Set: 7 crystals that contain zinc. Quantities: density, effective electron mass and effective hole mass. Source: PBE calculations in VASP 6.6.1.

| crystal | density (g/cm³) | electron mass (mₑ) | hole mass (mₑ) |
|---|---|---|---|
| Sc2ZnSe4 (I-42m) | 3.844 | 0.7 | 2.1 |
| RbZn2BO3F2 (R32) | 3.233 | 0.5 | 2.0 |
| MgZnCdS2O (Cmc2_1) | 4.110 | 0.2 | 0.6 |
| Mg2Zn2TeSeS2 (P1) | 3.766 | 0.2 | 0.4 |
| Mg2ZnCd3Se5S (P3m1) | 4.469 | 0.1 | 0.3 |
| Mg2Zn2TeSe3 (Cm) | 4.213 | 0.1 | 0.3 |
| Zn5Te2SeS2 (C222) | 4.941 | 0.1 | 0.3 |

Of all entries, Zn5Te2SeS2 shows the highest density, 4.941 g/cm³. At the other end is RbZn2BO3F2, with 3.233 g/cm³. In most cases, where the effective electron mass is larger, the density is lower.

Sc2ZnSe4 goes against this. Its effective electron mass is larger than that of RbZn2BO3F2 (0.7 mₑ against 0.5 mₑ). Yet its density is higher (3.844 g/cm³ against 3.233 g/cm³). Mean density: 4.322 g/cm³ for the 4 crystals that contain sulfur, 3.763 g/cm³ for the others.